The data set covers 10 films with (11-20) faces. For each of them the table gives the surface energy and band gap, calculated with PBE in GPAW.

| crystal | crystal structure | film | surface energy (J/m²) | band gap (eV) |
|---|---|---|---|---|
| IrRu(11-20) | R-3m | 4.1 Å | 2.83 | 0.000 |
| InAlSb2(11-20) | P3m1 | 6.8 Å | 0.39 | 0.541 |
| Al3Ir(11-20) | P6_3/mmc | 4.3 Å | 1.35 | 0.000 |
| Ga2SbAs(11-20) | R3m | 8.5 Å | 0.44 | 0.786 |
| BaCd2P2(11-20) | P-3m1 | 6.7 Å | 0.58 | 0.508 |
| Y2C(11-20) | R-3m | 9.0 Å | 1.29 | 0.000 |
| Al2SbAs(11-20) | R3m | 10.6 Å | 0.56 | 0.563 |
| SrCaBr4(11-20) | R-3m | 7.8 Å | 0.20 | 3.458 |
| In(11-20) | R-3m | 9.0 Å | 0.35 | 0.000 |
| HfSi(11-20) | NiAs type | 13.1 Å | 1.66 | 0.000 |

The surface energy and the band gap tend to run against each other: where the surface energy is higher, the band gap is mostly smaller. This does not hold for BaCd2P2(11-20) and In(11-20): BaCd2P2(11-20) has the higher surface energy of the two, 0.58 J/m² against 0.35 J/m², and still the larger band gap, 0.508 eV against 0.000 eV. Of all the crystals here, IrRu(11-20) has the highest surface energy (2.83 J/m²) and SrCaBr4(11-20) the lowest surface energy (0.20 J/m²).